**Lattice parameter a and density for crystals of space group P4mm that contain selenium**

We start from a table of 10 crystals of space group P4mm that contain selenium. For each one it gives the lattice parameter a and density, as calculated with rev-vdW-DF2 in Quantum ESPRESSO 7.5.

| crystal | a (Å) | density (g/cm³) |
|---|---|---|
| MgCuSe2 | 4.90 | 4.44 |
| MgSnSe2 | 5.15 | 4.59 |
| Fe2SeS | 3.61 | 5.44 |
| Ni2SeS | 3.74 | 5.58 |
| ZnSnSe2 | 5.06 | 5.59 |
| GeSnSe2 | 4.99 | 5.60 |
| Cd4TeSeS2 | 3.88 | 6.16 |
| Cd3SnTe2Se2 | 4.22 | 6.82 |
| SnPbSe2 | 5.23 | 7.16 |
| SnPb4Te4Se | 3.91 | 8.24 |

Comparing the density and the lattice parameter a column, we find no clear trend between them. A mean lattice parameter a of 3.74 Å is found for the 3 crystals that contain sulfur, and one of 4.78 Å for the rest. Looking down the lattice parameter a column, the largest value belongs to SnPbSe2 (5.23 Å) and the smallest to Fe2SeS (3.61 Å). Look at Ni2SeS (density 5.58 g/cm³, lattice parameter a 3.74 Å) and ZnSnSe2 (density 5.59 g/cm³, lattice parameter a 5.06 Å): close in the one, clearly apart in the other.